# Formation energy, lattice parameter a and density in crystals of space group P-6m2 that contain nitrogen, calculated values

For 7 crystals of space group P-6m2 that contain nitrogen, the table gives the formation energy, lattice parameter a and density as calculated with AM05 using Quantum ESPRESSO.

| crystal | formation energy (eV/atom) | a (Å) | density (g/cm³) |
|---|---|---|---|
| TiNbN2 | -1.3901 | 2.9038 | 7.0 |
| TaNbN2 | -1.2567 | 2.9272 | 11.8 |
| TaNb3N4 | -1.2283 | 2.9531 | 10.3 |
| NbVN2 | -1.2163 | 2.8325 | 7.5 |
| Nb3VN4 | -1.1940 | 2.9142 | 8.1 |
| Nb3MoN4 | -0.9840 | 2.9416 | 8.7 |
| NbRuN2 | -0.1198 | 2.9153 | 9.0 |

A larger lattice parameter a mostly goes with a higher density. TiNbN2 has a larger lattice parameter a than NbVN2 (2.9038 Å against 2.8325 Å). Its density, at 7.0 g/cm³, is nevertheless lower than the 7.5 g/cm³ of NbVN2. The density ranges from 7.0 g/cm³ for TiNbN2 to 11.8 g/cm³ for TaNbN2.